Calculated mean nearest-neighbour distance, density of states near the Fermi level and work function of films with (0001) faces

This entry collects the mean nearest-neighbour distance, density of states near the Fermi level and work function of 17 films with (0001) faces. The values are results of PBEsol calculations performed with VASP.

| crystal | crystal structure | film | mean nearest-neighbour distance (Å) | DOS within 0.2 eV of the Fermi level (states/eV per atom) | work function (eV) |
|---|---|---|---|---|---|
| Pb(0001) | hcp | 17.9 Å | 3.417 | 0.5 | 3.84 |
| Lu(0001) | hcp | 16.1 Å | 3.317 | 2.0 | 3.44 |
| In(0001) | P6_3/mmc | 19.0 Å | 3.263 | 0.5 | 3.93 |
| Li(0001) | R-3m | 7.4 Å | 2.973 | 0.5 | 3.44 |
| SnSb3(0001) | – | 15 Å, Sn at the surface | 2.928 | 0.7 | 4.61 |
| Au(0001) | P6_3/mmc | 7.2 Å | 2.866 | 0.3 | 5.31 |
| Ti3Ag(0001) | P6_3/mmc | 9.6 Å | 2.798 | 1.7 | 4.33 |
| Mg3Au(0001) | P6_3/mmc | 4.2 Å | 2.749 | 0.4 | 3.03 |
| Mg2AuHg(0001) | – | 8 Å, Hg at the surface | 2.738 | 0.4 | 4.29 |
| Zr2Ti11(0001) | – | 12 Å, Zr at the surface | 2.684 | 0.9 | 2.93 |
| Ti(0001) | hcp | 4.6 Å | 2.624 | 2.0 | 4.32 |
| In3Ni2(0001) | P-3m1 | 21.1 Å | 2.618 | 0.3 | 4.24 |
| Zn(0001) | hcp | 12.0 Å | 2.612 | 0.2 | 4.15 |
| Ru3W(0001) | P6_3/mmc | 6.5 Å | 2.597 | 1.1 | 4.96 |
| Cu(0001) | hcp | 10.3 Å | 2.517 | 0.4 | 4.92 |
| TiAl2Ni2(0001) | – | 10 Å, Ti at the surface | 2.404 | 0.6 | 2.63 |
| InAu3O2(0001) | R-3m | 13.5 Å | 2.080 | 0.0 | 4.57 |

No clear relation between the mean nearest-neighbour distance and the work function can be discerned in this table. The work function of Mg3Au(0001) is 3.03 eV, that of Mg2AuHg(0001) is 4.29 eV, even though the two crystals hardly differ in mean nearest-neighbour distance (2.749 Å and 2.738 Å). The largest work function in the table belongs to Au(0001) (5.31 eV). The smallest is that of TiAl2Ni2(0001) (2.63 eV).